**Minimum direct gaps of crystals of space group P6_3/mmc**

Calculations with HSE06@PBE in GPAW gave the minimum direct gaps of 11 crystals of space group P6_3/mmc. The table below shows the results. Structure relaxation was done earlier, with rev-vdW-DF2. The mean atomic mass was not computed in the calculations. It is derived from the formula.

| crystal | mean atomic mass (u) | minimum direct gap (eV) |
|---|---|---|
| C | 12.0 | 6.265 |
| BN | 12.4 | 4.842 |
| SiC | 20.0 | 1.590 |
| AlN | 20.5 | 3.840 |
| ZnO | 40.7 | 2.393 |
| GaN | 41.9 | 2.826 |
| WO2 | 71.9 | 2.268 |
| WS2 | 82.7 | 2.326 |
| GaTe | 98.7 | 1.122 |
| WSe2 | 113.9 | 2.016 |
| PbSe | 143.1 | 1.633 |

The mean atomic mass and the minimum direct gap tend to move in opposite directions. A higher mean atomic mass usually goes with a smaller minimum direct gap. WS2 and SiC are an exception. WS2 has the higher mean atomic mass (82.7 u against 20.0 u). Yet its minimum direct gap is larger, at 2.326 eV against 1.590 eV. Only one element changes in the series WO2 2.268 eV, WS2 2.326 eV, WSe2 2.016 eV. The minimum direct gap shows no steady trend down the group.